## Table of mean nearest-neighbour distance, minimum direct gap and ionisation energy for films that contain barium

Calculated values (PBEsol, GPAW) of the mean nearest-neighbour distance, minimum direct gap and ionisation energy for 7 films that contain barium follow.

| crystal | crystal structure | film | mean nearest-neighbour distance (Å) | minimum direct gap (eV) | ionisation energy (eV) |
|---|---|---|---|---|---|
| BaSrF4(100) | P4/nmm | 6.3 Å | 2.51 | 5.293 | 6.173 |
| BaNa2S2(11-20) | P-3m1 | 13.6 Å | 2.82 | 2.531 | 4.429 |
| BaSe(001) | rock salt | 9.9 Å | 3.24 | 1.806 | 4.253 |
| BaSn2PbS4(010) | – | 12 Å, Pb at the surface | 2.64 | 1.743 | 4.946 |
| BaS(110) | rock salt | 6.8 Å | 3.10 | 1.130 | 3.488 |
| BaAgAs(11-20) | P6_3/mmc | 4.6 Å | 2.76 | 0.812 | 3.446 |
| BaMgGe(100) | P4/nmm | 4.6 Å | 2.85 | 0.357 | 2.057 |

- Where the ionisation energy is higher, the minimum direct gap is mostly larger too.
- An exception: BaSn2PbS4(010), with ionisation energy 4.946 eV, has a minimum direct gap of 1.743 eV, while BaNa2S2(11-20), with ionisation energy 4.429 eV, has 2.531 eV. So BaSn2PbS4(010) has the higher ionisation energy, but its minimum direct gap is smaller.
- Of all entries, BaSrF4(100) has the largest minimum direct gap, at 5.293 eV, and BaMgGe(100) the smallest, at 0.357 eV.